The table below gives the densities of states near the Fermi level of 12 crystals that contain nitrogen, as calculated with r2SCAN+D3(BJ) in VASP. All structures used here had first been relaxed with PBE. Unlike the other columns, the mean atomic mass follows from the formula and not from the calculations.

```
crystal,DOS within 0.2 eV of the Fermi level (states/eV per atom),mean atomic mass (u)
Sm3InN (Pm-3m),2.50,116
In2SbN (P3m1),0.31,91
AlInSbN (Pmm2),0.28,69
AlGaSbN (Pmm2),0.28,58
In2AsN (P3m1),0.17,80
Ga2In3As3N2 (R3m),0.14,74
AlGaAsN (Pmm2),0.13,46
In3AsPN (P3m1),0.10,77
Ga3As2N (P3m1),0.09,62
AlGa3PN3 (P3m1),0.05,39
Ga3AsN2 (Imm2),0.03,52
Al2GaAs2N (Imm2),0.01,48
```

Where the density of states near the Fermi level is higher, the mean atomic mass is mostly higher too. An exception is seen with AlGaSbN and In3AsPN: AlGaSbN has the higher density of states near the Fermi level (0.28 states/eV per atom against 0.10 states/eV per atom), yet its mean atomic mass (58 u) is lower than that of In3AsPN (77 u). A further exception is found for AlGaAsN and Ga3As2N: AlGaAsN has the higher density of states near the Fermi level (0.13 states/eV per atom against 0.09 states/eV per atom), yet its mean atomic mass is lower than that of Ga3As2N (46 u against 62 u). The density of states near the Fermi level is highest for Sm3InN (2.50 states/eV per atom) and lowest for Al2GaAs2N (0.01 states/eV per atom).